The table below lists 10 films with (010) faces together with their electron affinity and band gap, all of which were calculated with LDA in SIESTA. The structures used here were not relaxed with the same method but had been relaxed beforehand with r2SCAN.

| crystal | crystal structure | film | electron affinity (eV) | band gap (eV) |
|---|---|---|---|---|
| GaIn2Sb3(010) | Imm2 | 13.5 Å | 4.232 | 0.290 |
| ZnCdSeS(010) | Pmc2_1 | 14.1 Å | 4.499 | 1.395 |
| CuAsS(010) | Pnma | 5.6 Å | 4.202 | 0.938 |
| Na2CuF4(010) | P2_1/c | 4.6 Å | 4.825 | 0.874 |
| Mg2TaN3(010) | C2/m | 13.9 Å | 4.372 | 0.254 |
| Si5Sn(010) | Imm2 | 17.8 Å, H-capped | 3.866 | 0.458 |
| Ag2SO4(010) | Fddd | 14.2 Å | 5.092 | 1.194 |
| CdSb(010) | Pbca | 8.3 Å | 4.010 | 0.649 |
| Zn2SiO4(010) | Pbam | 14.0 Å | 3.521 | 2.248 |
| Ca2Ge(010) | Pnma | 9.6 Å | 2.076 | 0.287 |

Ag2SO4(010) stands out with an electron affinity of 5.092 eV, the largest in the table, while the electron affinity of Ca2Ge(010), at 2.076 eV, is the smallest. Knowing the band gap of a crystal in this table tells us little about its electron affinity, since the two are not related in any evident way. Grouping the table in two, the 3 crystals that contain sulfur reach a mean electron affinity of 4.598 eV, and the other crystals one of 3.843 eV. Although GaIn2Sb3(010) and Ca2Ge(010) hardly differ in band gap (0.290 eV and 0.287 eV), they are clearly apart in electron affinity, the values being 4.232 eV for GaIn2Sb3(010) and 2.076 eV for Ca2Ge(010).